# Crystals of space group Fm-3m: calculated lattice parameter a and density

The lattice parameter a and density given here for 10 crystals of space group Fm-3m were obtained by calculation, with MS2 as the method and VASP as the code. The mean atomic mass is not a calculated result. It follows directly from the chemical formula.

```
crystal	mean atomic mass (u)	a (Å)	density (g/cm³)
InAu6Sn	176.9	8.32	16.34
Cs2AgBiBr6	106.2	11.31	4.87
Tl2SnCl6	82.2	10.00	4.91
Ba2MnWO6	60.9	8.19	7.37
Ba2MnTeO6	55.3	8.20	6.66
Ba2TiSnO6	53.7	8.12	6.66
Sr2TaAlO6	47.9	7.78	6.75
Sr2NbAlO6	39.1	7.82	5.44
Sr2VAlO6	34.9	7.60	5.29
K2NiF6	27.9	8.08	3.16
```

Among all entries, Cs2AgBiBr6 shows the largest lattice parameter a and Sr2VAlO6 the smallest lattice parameter a, with values of 11.31 Å and 7.60 Å respectively. In general, a larger lattice parameter a goes along with a higher mean atomic mass in these crystals, with some exceptions. The comparison between K2NiF6 and Sr2TaAlO6 departs from this pattern, since K2NiF6 has the larger lattice parameter a, 8.08 Å against 7.78 Å, while its mean atomic mass is lower, 27.9 u against 47.9 u.